The outward shift of the neighbours, maximum shift of a host atom and density of states near the Fermi level reported here for 15 point defects in crystals that contain tellurium are calculated values. I obtained them with PBEsol, as implemented in VASP 6.6.1, and list them in the table.

\begin{tabular}{lrrrrr}
\hline
crystal & crystal structure & defect & mean outward shift of neighbours (Å) & max. shift of a host atom (Å) & DOS within 0.4 eV of the Fermi level (states/eV per atom) \\
\hline
GaIn3Te4 & Pmmm & Te vacancy (site 3 of 3), cell of 31 atoms & -0.24 & 1.468 & 0.396 \\
AlInTeC & R3m & Te vacancy, cell of 27 atoms & -0.17 & 0.370 & 0.214 \\
CdSnTeSe & R3m & Se vacancy, cell of 27 atoms & -0.08 & 0.234 & 0.250 \\
InTe & rock salt & In-on-Te antisite, cell of 32 atoms & -0.06 & 0.060 & 0.392 \\
Sn4Te3SeS4 & R3m & Sn-on-Te antisite, cell of 24 atoms & 0.01 & 0.213 & 0.360 \\
LaYTe6 & – & Te vacancy (next to 4 Te and 2 Y), sheet, cell of 31 atoms & 0.01 & 0.110 & 0.249 \\
AlCuTe2 & R-3m & Al-on-Te antisite, cell of 28 atoms & 0.06 & 0.071 & 0.330 \\
ZrTi3P2Te4 & – & Ti vacancy (site 3 of 3), sheet, cell of 19 atoms & 0.07 & 0.635 & 0.535 \\
In2TeSe & R-3m & Te-on-In antisite, cell of 28 atoms & 0.09 & 0.116 & 0.452 \\
GaIn2Te2Se & P3m1 & Te-on-Ga antisite, cell of 24 atoms & 0.10 & 0.150 & 0.436 \\
GaSnTe2 & P4/mmm & Ga vacancy, cell of 31 atoms & 0.14 & 0.163 & 0.453 \\
Pd2TeSe3 & Pc & Se-on-Pd antisite (next to 4 Se and 2 Te), cell of 24 atoms & 0.14 & 0.470 & 0.540 \\
PdTe & NiAs type & Te-on-Pd antisite, cell of 32 atoms & 0.16 & 0.209 & 0.505 \\
ZrTiPTe2 & – & Te vacancy (next to 3 Ti), sheet, cell of 34 atoms & 0.18 & 0.193 & 0.482 \\
PtTe & R-3m & Te-on-Pt antisite, cell of 28 atoms & 0.21 & 0.365 & 0.466 \\
\hline
\end{tabular}

On the whole, the density of states near the Fermi level rises with the outward shift of the neighbours: where the outward shift of the neighbours is larger, the density of states near the Fermi level is mostly higher too. I find a departure from this tendency in the Te vacancy in LaYTe6 and the Te vacancy in GaIn3Te4. The outward shift of the neighbours is 0.01 Å for the Te vacancy in LaYTe6 and -0.24 Å for the Te vacancy in GaIn3Te4, so it is larger for the Te vacancy in LaYTe6, yet the density of states near the Fermi level of the Te vacancy in LaYTe6, 0.249 states/eV per atom, is lower than the 0.396 states/eV per atom of the Te vacancy in GaIn3Te4. A further exception is found for the Ga vacancy in GaSnTe2 and the Ti vacancy in ZrTi3P2Te4: the Ga vacancy in GaSnTe2 has the larger outward shift of the neighbours (0.14 Å against 0.07 Å), yet its density of states near the Fermi level of 0.453 states/eV per atom is lower than the 0.535 states/eV per atom of the Ti vacancy in ZrTi3P2Te4. At 0.21 Å, the outward shift of the neighbours of the Te-on-Pt antisite in PtTe is the largest in the table. The smallest outward shift of the neighbours, -0.24 Å, belongs to the Te vacancy in GaIn3Te4.